Calculated band gaps of crystals that contain oxygen

Below are 14 crystals that contain oxygen with their band gaps. The values come from calculations with PBEsol, run in GPAW 26.7.0. The crystal structures used here were relaxed beforehand with PBE. The mean atomic mass comes from the chemical formula, not from the calculations.

| crystal | structure | mean atomic mass (u) | band gap (eV) |
|---|---|---|---|
| TiSi2O6 | C2 | 22.23 | 4.13 |
| CoNi2TeO6 | R3 | 39.99 | 0.00 |
| Ba2CaTi3O9 | P4/mmm | 40.16 | 1.73 |
| SrCaRu2O6 | P4/mmm | 42.58 | 0.00 |
| LaAlO3 | cubic perovskite | 42.78 | 3.38 |
| HfGe3O8 | Immm | 43.70 | 1.27 |
| RbIO4 | F-43m | 46.06 | 2.54 |
| ZnSnO3 | Ibam | 46.42 | 1.37 |
| HfTiO4 | P2_12_12 | 48.39 | 2.61 |
| Sr2RuSnO6 | I4/m | 49.10 | 0.00 |
| Sr2HfTiO6 | P4/m | 49.76 | 2.37 |
| Cd2CoTeO6 | Fm-3m | 50.73 | 0.00 |
| YTaO4 | I-4m2 | 55.64 | 2.45 |
| Sr2TaSnO6 | P4/mmm | 57.09 | 0.00 |

No clear link between mean atomic mass and band gap appears in these data. HfTiO4 and Sr2RuSnO6 nearly match in mean atomic mass, at 48.39 u and 49.10 u. They differ clearly in band gap, at 2.61 eV and 0.00 eV.